Volume per atom and density in crystals that contain antimony

For 9 crystals that contain antimony, volume per atom and density were calculated with PET-MAD-S 1.6+D3(BJ), using UPET. The table gives the results.

| crystal | volume per atom (Å³) | density (g/cm³) |
|---|---|---|
| Al4B4SbAs3N4 (P-6m2) | 16.4 | 3.5 |
| Al4SbP3 (P-43m) | 22.3 | 3.0 |
| Al4BSb5 (Imm2) | 26.5 | 4.6 |
| Al4Sb3P (P-43m) | 26.6 | 3.9 |
| AlGaIn2Sb4 (P-42m) | 31.5 | 5.4 |
| Bi2Sb2Te5S (Pm) | 32.3 | 6.8 |
| InSbSe (Pm) | 33.0 | 5.3 |
| Bi5SbTe9 (Cm) | 34.7 | 7.4 |
| Ba2AgSb (Heusler) | 35.3 | 5.9 |

7.4 g/cm³ for Bi5SbTe9 is the highest density listed. The lowest is 3.0 g/cm³, for Al4SbP3. Sorting by volume per atom brings out a trend. A larger volume per atom generally means a higher density. Al4SbP3 and Al4B4SbAs3N4 go against this. Al4SbP3 has the larger volume per atom (22.3 Å³ against 16.4 Å³), yet its density is lower: 3.0 g/cm³ against 3.5 g/cm³. Mean atomic mass in u, divided by volume per atom in Å³, then multiplied by 1.6605, gives the density in g/cm³. Averaged over the 5 crystals that contain aluminium, the density comes to 4.1 g/cm³. Over the others it comes to 6.3 g/cm³.